### A table of maximum shift of a host atom and outward shift of the neighbours for point defects in crystals that contain gallium

We begin with a table of 10 point defects in crystals that contain gallium. It shows the maximum shift of a host atom and outward shift of the neighbours of each crystal, calculated in VASP 6.6.1 with PBEsol.

| crystal | crystal structure | defect | max. shift of a host atom (Å) | mean outward shift of neighbours (Å) |
|---|---|---|---|---|
| Ga5SbAsP3 | R3m | Ga vacancy (site 5 of 5), cell of 29 atoms | 2.0 | -0.502 |
| AlGa2SbP2 | P3m1 | Sb vacancy, cell of 23 atoms | 0.7 | -0.402 |
| Al2GaIn3P6 | P3m1 | In vacancy (site 1 of 3), cell of 35 atoms | 0.4 | -0.390 |
| GaInAs2 | P-4m2 | Ga vacancy, cell of 31 atoms | 0.3 | -0.292 |
| Al5Ga3Sb4As4 | P3m1 | As vacancy (site 3 of 4), cell of 47 atoms | 0.6 | -0.245 |
| GaSb | wurtzite | Ga-on-Sb antisite, cell of 36 atoms | 0.2 | -0.170 |
| AlGaNi4Re2 | C2/m | Re-on-Ga antisite, cell of 32 atoms | 0.1 | 0.004 |
| Al2Ga2As3P | Pm | Al-on-As antisite (site 1 of 3), cell of 32 atoms | 0.1 | 0.046 |
| Al3Ga2AsP4 | R3m | As-on-Al antisite (site 3 of 3), cell of 30 atoms | 0.1 | 0.118 |
| GaAlSb2 | P3m1 | Sb-on-Ga antisite, cell of 36 atoms | 0.3 | 0.252 |

- When we compare outward shift of the neighbours and maximum shift of a host atom, we find that they tend to move in opposite directions: a larger outward shift of the neighbours mostly goes with a smaller maximum shift of a host atom.
- The tendency does not hold for every pair. Compare the Sb-on-Ga antisite in GaAlSb2 and the Re-on-Ga antisite in AlGaNi4Re2: the Sb-on-Ga antisite in GaAlSb2 has the larger outward shift of the neighbours (0.252 Å against 0.004 Å), while its maximum shift of a host atom is larger (0.3 Å against 0.1 Å).
- If we separate the 7 crystals that contain aluminium from the rest, we find an average outward shift of the neighbours of -0.088 Å for this group and -0.321 Å for the remaining crystals.